Table of outward shift of the neighbours and maximum atomic spin moment, point defects in crystals that contain manganese

For 17 point defects in crystals that contain manganese I calculated outward shift of the neighbours and maximum atomic spin moment with PBEsol. The runs were done in GPAW 26.7.0, and the results are in the table.

```
crystal	crystal structure	defect	mean outward shift of neighbours (Å)	max. spin moment of an atom (μB)
MnFe3F8	Cmmm	Fe vacancy (site 1 of 2), cell of 23 atoms	0.203	4.5
MnNiF4	Cmmm	F vacancy (next to 2 Mn and 1 Ni), cell of 23 atoms	-0.156	4.4
MnBiS2Cl	C2/m	Bi-on-Mn antisite (next to 4 Cl and 2 S), cell of 30 atoms	0.186	4.2
Na2MnCl4	Pbam	Na vacancy, cell of 27 atoms	0.073	4.2
MnZnSe2	R3m	Zn vacancy, cell of 27 atoms	-0.062	4.1
MnBi2Te4	–	Bi-on-Te antisite (next to 3 Mn), sheet, cell of 28 atoms	0.060	4.1
MnGa2S4	I-4	Ga vacancy (site 1 of 2), cell of 34 atoms	0.042	4.0
Mn2SeS	R-3m	S vacancy, cell of 27 atoms	-0.181	3.9
MnAuSn	half-Heusler	Au vacancy, cell of 23 atoms	-0.184	3.8
Cs2MnF6	Fm-3m	F vacancy, cell of 35 atoms	-0.026	3.5
NaMnAs	P4/nmm	Na-on-As antisite, cell of 24 atoms	-0.069	3.3
CsKMnH6	F-43m	Cs vacancy, cell of 35 atoms	0.036	3.0
MnGa4	Im-3m	Mn-on-Ga antisite, cell of 30 atoms	0.059	3.0
MnAlGe	P4/nmm	Mn-on-Al antisite, cell of 24 atoms	-0.025	2.8
MnGa2Co	I4/mmm	Mn-on-Co antisite, cell of 32 atoms	0.004	2.6
MnSe2	Pa-3	Mn vacancy, cell of 23 atoms	0.061	1.4
Mn2MoSi	Heusler	Mn-on-Si antisite, cell of 32 atoms	-0.002	1.3
```

The largest outward shift of the neighbours in the table belongs to the Fe vacancy in MnFe3F8 (0.203 Å), the smallest to the Au vacancy in MnAuSn (-0.184 Å). I see no consistent connection between outward shift of the neighbours and maximum atomic spin moment in these data.